**A table of effective electron mass and band gap for crystals that contain silicon**

For this table we took 10 crystals that contain silicon and ran RPBE calculations in Quantum ESPRESSO to get their effective electron mass and band gap. All the crystal structures had been relaxed beforehand with PBEsol, and those were the structures the calculations used. The mean atomic mass was simply worked out from each formula and was not part of the calculated results. Band gaps from RPBE tend to be smaller than the measured ones.

| crystal | structure | electron mass (mₑ) | mean atomic mass (u) | band gap (eV) |
|---|---|---|---|---|
| Si3PbC4 | Pmm2 | 0.311 | 42 | 0.9 |
| Si3SnC4 | Pmm2 | 0.297 | 31 | 1.0 |
| Si2PbN4 | P2_1/m | 0.419 | 46 | 1.0 |
| SiGeSn2O8 | I-4 | 0.222 | 39 | 1.8 |
| HfSiGeSnO8 | I-4 | 0.375 | 44 | 2.9 |
| Si3Ge3N8 | R3 | 0.363 | 30 | 3.2 |
| Mg4SiSnO8 | F-43m | 0.351 | 27 | 3.4 |
| Si2SnO6 | C2 | 0.613 | 30 | 3.6 |
| Hf2SiGeO8 | I-4 | 1.239 | 49 | 4.8 |
| Si2GeO6 | C2 | 0.554 | 25 | 5.0 |

For band gap, the range ran from 0.9 eV for Si3PbC4 up to 5.0 eV for Si2GeO6. There was a rough trend: a larger effective electron mass tended to come with a larger band gap. Si2PbN4 and Mg4SiSnO8 were among the cases that broke the trend. With 0.419 mₑ, Si2PbN4 had an effective electron mass that was larger than the 0.351 mₑ of Mg4SiSnO8, and still its band gap of 1.0 eV was smaller than the 3.4 eV of Mg4SiSnO8. Another case like that was Si3PbC4 versus SiGeSn2O8. The effective electron mass of Si3PbC4 came out at 0.311 mₑ and that of SiGeSn2O8 at 0.222 mₑ, so Si3PbC4 was ahead there, but the band gap of Si3PbC4 was smaller at 0.9 eV, compared with 1.8 eV for SiGeSn2O8. We grouped together the 6 crystals that contain oxygen. Their band gap averaged 3.6 eV, while the other crystals averaged 1.5 eV.